## Table of change in volume per atom and density of states near the Fermi level for point defects in crystals that contain silicon

The change in volume per atom and density of states near the Fermi level of 8 point defects in crystals that contain silicon were obtained from HSE06 calculations run in the unnamed plane-wave code, and the results are tabulated here.

| crystal | crystal structure | defect | change in volume (%) | DOS within 0.4 eV of the Fermi level (states/eV per atom) |
|---|---|---|---|---|
| Si2Ge9C | P3m1 | P-doped, cell of 36 atoms | 0.02 | 0.111 |
| Pt2Si | P-62m | 16.7% Ge | 1.42 | 0.174 |
| TiTa2Si2 | P4/mbm | Sb-doped, cell of 30 atoms | 2.19 | 0.317 |
| TiCoSi | P-62m | Ni-doped, cell of 27 atoms | 0.26 | 0.339 |
| Hf5Si3 | P6_3/mcm | 10% Zr | 0.36 | 0.358 |
| Zr5Si3 | P6_3/mcm | Al-doped, cell of 48 atoms | 0.53 | 0.371 |
| Mo5Si3 | I4/mcm | 10% V | −1.25 | 0.425 |
| V3Si | Pm-3n | Ga-doped, cell of 32 atoms | 0.74 | 0.805 |

The calculated density of states near the Fermi level was highest for Ga-doped V3Si (0.805 states/eV per atom) and lowest for P-doped Si2Ge9C (0.111 states/eV per atom). The density of states near the Fermi level and the change in volume per atom appeared unrelated across the table.